**Surface energy and mean nearest-neighbour distance of films with (11-20) faces that contain antimony**

The table lists 11 films with (11-20) faces that contain antimony with their surface energy and mean nearest-neighbour distance. All values come from PET-MAD-S 1.6 calculations run in UPET 0.3.1.

```
crystal            crystal structure    film  surface energy (J/m²)  mean nearest-neighbour distance (Å)
B2SbAs(11-20)                    R3m   7.0 Å                  1.350                                2.085
AlSb(11-20)                 wurtzite  10.9 Å                  0.606                                2.649
AlGa4Sb5(11-20)                  R3m   6.5 Å                  0.605                                2.642
AlBSb2(11-20)                    R3m   8.0 Å                  0.600                                2.368
Al2InSb3(11-20)                 P3m1   6.7 Å                  0.591                                2.681
Ca2SbCl(11-20)                  P3m1   9.2 Å                  0.529                                2.829
AlInSbN(11-20)                   R3m   5.8 Å                  0.481                                2.096
ZnSnSbAs(11-20)                  R3m   4.3 Å                  0.479                                2.530
AlInSbAs(11-20)                 P3m1   4.3 Å                  0.478                                2.504
GaIn4Sb2P3(11-20)                R3m   8.5 Å                  0.461                                2.550
LiSbTe2(11-20)                 P-3m1   4.3 Å                  0.242                                2.712
```

- Ca2SbCl(11-20) has the largest mean nearest-neighbour distance here, 2.829 Å. B2SbAs(11-20) has the smallest, 2.085 Å.
- For these crystals, the mean nearest-neighbour distance and the surface energy show no clear link.
- The mean nearest-neighbour distance of B2SbAs(11-20) is 2.085 Å. That of AlInSbN(11-20) is 2.096 Å, nearly the same. But their surface energy values, 1.350 J/m² and 0.481 J/m², are clearly apart.